### On the band gaps of crystals that contain zinc

Calculations with PBEsol in GPAW provide the band gaps of the 17 crystals that contain zinc gathered in the table below. Before these calculations were made, the structures had been relaxed with a different method, PBE. Of the quantities in the table, only the mean atomic mass is not a calculated result, being given by the formula of each crystal.

| crystal | structure | mean atomic mass (u) | band gap (eV) |
|---|---|---|---|
| ZnCdHgTe3 | P3m1 | 126.9 | 0.00 |
| Ba4Zn2Bi2AsP | Cm | 120.4 | 0.32 |
| ZnHg2Se2S | Cm | 109.4 | 0.00 |
| Zn3Hg2Te2Se2S | Cm | 104.3 | 0.00 |
| ZnCd2TeSe2 | Imm2 | 96.0 | 0.34 |
| Zn3BeTe4 | Amm2 | 89.4 | 1.49 |
| Zn2TeSe | P3m1 | 84.3 | 0.36 |
| Zn3Ge3Sb4F4 | Imm2 | 69.8 | 0.00 |
| Sr3ZnPtO6 | R-3c | 56.3 | 2.40 |
| MgZnCd2Sn4O12 | R3 | 49.1 | 1.27 |
| ZnCuS2 | Pmc2_1 | 48.3 | 0.00 |
| Mg2Zn3CdO6 | Cm | 37.8 | 0.95 |
| ZnGeO3 | Ibam | 37.2 | 2.27 |
| TiZn2GeO6 | R3 | 34.7 | 2.62 |
| MgZn2O3 | Pmm2 | 33.8 | 1.21 |
| ZnAl4CdO8 | F-43m | 29.6 | 3.00 |
| ZnSiO3 | C2/m | 28.3 | 2.60 |

A similar mean atomic mass does not imply a similar band gap, as MgZnCd2Sn4O12 and ZnCuS2 show: their mean atomic masses of 49.1 u and 48.3 u nearly coincide, while their band gaps are 1.27 eV and 0.00 eV. The mean atomic mass and the band gap tend to run in opposite directions: where the mean atomic mass is higher, the band gap is mostly smaller. Compare Zn3BeTe4 and ZnCuS2. Although the mean atomic mass of Zn3BeTe4 is higher (89.4 u against 48.3 u), its band gap (1.49 eV) is larger than the 0.00 eV of ZnCuS2. Among the 8 crystals that contain oxygen, the band gap is 2.04 eV on average, while the remaining crystals give a mean of 0.28 eV.